## Computed change in volume per atom and distance to the site's neighbours for a set of point defects in crystals that contain carbon

The table below gives the change in volume per atom and distance to the site's neighbours for 16 point defects in crystals that contain carbon. All values were obtained from PET-OMat-S calculations carried out in UPET.

| crystal | crystal structure | defect | change in volume (%) | mean distance to neighbours (Å) |
|---|---|---|---|---|
| TiTaAlC | P-3m1 | Zn-doped, cell of 32 atoms | 0.08 | 2.989 |
| SiC | R3m | 14.3% S | 8.27 | 2.350 |
| Ge7C | P3m1 | 14.3% Bi | 12.30 | 2.790 |
| Ti5Al2C3 | R-3m | 25% In | 1.78 | 3.064 |
| Si5Ge3SnC3 | Cm | As-doped, cell of 24 atoms | 0.15 | 2.378 |
| YC2 | Immm | Ti-doped, +1% biaxial strain in the (100) plane, cell of 24 atoms | -2.18 | 2.518 |
| TiTa2NbC4 | R3m | Hf-doped, cell of 32 atoms | 1.29 | 2.259 |
| Ta3Nb2C5 | R-3m | 25% Hf | 0.83 | 2.291 |
| ZrV2CN2 | P3m1 | 12.5% S | 4.78 | 2.431 |
| TaNbC2 | P-6m2 | 5.56% P | 2.45 | 2.409 |
| Si3C | R3m | 6.25% B | 0.31 | 2.064 |
| Si2GeSnC2 | P3m1 | Al-doped, cell of 36 atoms | 0.04 | 1.970 |
| Hf4CN3 | Cmmm | 6.25% Zr | 0.25 | 2.310 |
| TaC | rock salt | Cd-doped, cell of 54 atoms | 0.91 | 2.338 |
| Ti3CN2 | P-3m1 | 25% B | 2.91 | 2.241 |
| Ca2SiCO6 | R32 | 12.5% Na | 0.87 | 2.494 |

With a change in volume per atom of 12.30 %, Ge7C with 14.3% Bi stands at the upper end of the range, while Ti-doped YC2, at -2.18 %, marks the lower end. Across the crystals listed, the distance to the site's neighbours gives no reliable indication of the change in volume per atom. The distance to the site's neighbours of SiC with 14.3% S (2.350 Å) is close to that of Hf4CN3 with 6.25% Zr (2.310 Å), while the change in volume per atom of SiC with 14.3% S (8.27 %) departs clearly from that of Hf4CN3 with 6.25% Zr (0.25 %).